# Density of states near the Fermi level and maximum atomic spin moment of crystals that contain iron

Calculations with PBE in GPAW gave the density of states near the Fermi level and maximum atomic spin moment of the 8 crystals that contain iron listed here. Mean atomic masses were taken from the formulas and did not come from the calculations.

```
crystal      structure  DOS within 0.2 eV of the Fermi level (states/eV per atom)  max. spin moment of an atom (μB)  mean atomic mass (u)
FeNiSi2O6          R-3                                                       0.47                              3.63                  26.7
MnFe4Co3Pt2         Pm                                                       0.59                              3.26                  84.5
La2TiFeO6       P4/mmm                                                       0.33                              2.75                  47.8
Zn2Fe3Ni5       P4/mmm                                                       0.59                              2.68                  59.2
Fe5CoNi4          C2/m                                                       0.79                              2.63                  57.3
Fe2BSb            P2_1                                                       0.66                              2.30                  61.1
Fe2CuAuAs2       P-4m2                                                       0.91                              2.23                  87.0
GaFe3Bi           R-3m                                                       0.59                              2.18                  89.2
```

Mean atomic mass and maximum atomic spin moment tended to move in opposite directions: where the mean atomic mass was higher, the maximum atomic spin moment was mostly smaller. One exception was MnFe4Co3Pt2: its mean atomic mass was higher than that of Fe5CoNi4 (84.5 u against 57.3 u), yet its maximum atomic spin moment was larger (3.26 μB against 2.63 μB). FeNiSi2O6 had the largest maximum atomic spin moment in the table (3.63 μB), and GaFe3Bi had the smallest maximum atomic spin moment (2.18 μB).